Computed minimum optical phonon frequency and Young's modulus across crystals that contain bismuth

The table covers 12 crystals that contain bismuth. Each row gives minimum optical phonon frequency and Young's modulus as calculated with PET-OMat-S, using UPET 0.3.1.

| crystal | structure | min. optical phonon at Γ (cm⁻¹) | Young's modulus (GPa) |
|---|---|---|---|
| RbBiTe2 | R-3m | 51 | 36 |
| Ge2BiSb3Te8 | Cm | 14 | 25 |
| LiBeBi | P4/nmm | 23 | 41 |
| AlFe6BiN2 | Fm-3m | 64 | 146 |
| TaNbBi2 | Imm2 | 74 | 99 |
| Bi2SbTe3 | P-3m1 | 56 | 54 |
| PtBi | NiAs type | 63 | 83 |
| K2Mg2BiSb | P4mm | 61 | 32 |
| GaCu6Bi | P-6m2 | 59 | 77 |
| GaRu2Bi | P2_1 | 61 | 111 |
| AlBiS3 | P2_1/m | 42 | 59 |
| YPdBi | half-Heusler | 121 | 99 |

The Young's modulus ranges from 25 GPa for Ge2BiSb3Te8 up to 146 GPa for AlFe6BiN2. Crystals with a higher Young's modulus mostly have a higher minimum optical phonon frequency as well, though not without exception. Against this tendency, AlBiS3 has a higher Young's modulus than K2Mg2BiSb (59 GPa against 32 GPa) and yet a lower minimum optical phonon frequency (42 cm⁻¹ against 61 cm⁻¹). Averaged over the crystals that contain antimony, 3 in all, the Young's modulus is 37 GPa. For the rest it is 83 GPa.